## Computed electronic permittivity and band gap of crystals of space group Pnma that contain oxygen

PBEsol calculations with Quantum ESPRESSO were performed for 6 crystals of space group Pnma that contain oxygen, and the resulting electronic permittivity and band gap are given in the table.

| crystal | electronic relative permittivity | band gap (eV) |
|---|---|---|
| GaHO2 | 3.8 | 3.6 |
| NaSbO3 | 4.5 | 1.4 |
| PbCO3 | 4.2 | 3.2 |
| YHO2 | 3.6 | 4.9 |
| BaCO3 | 2.9 | 4.4 |
| NaTaO3 | 5.3 | 2.7 |

The upper end of the band gap range is occupied by YHO2 (4.9 eV) and the lower end by NaSbO3 (1.4 eV). As a general tendency, crystals whose band gap is larger have a lower electronic permittivity. One counterexample is found in YHO2, whose band gap is larger than that of BaCO3 (4.9 eV against 4.4 eV) while its electronic permittivity is higher (3.6 against 2.9).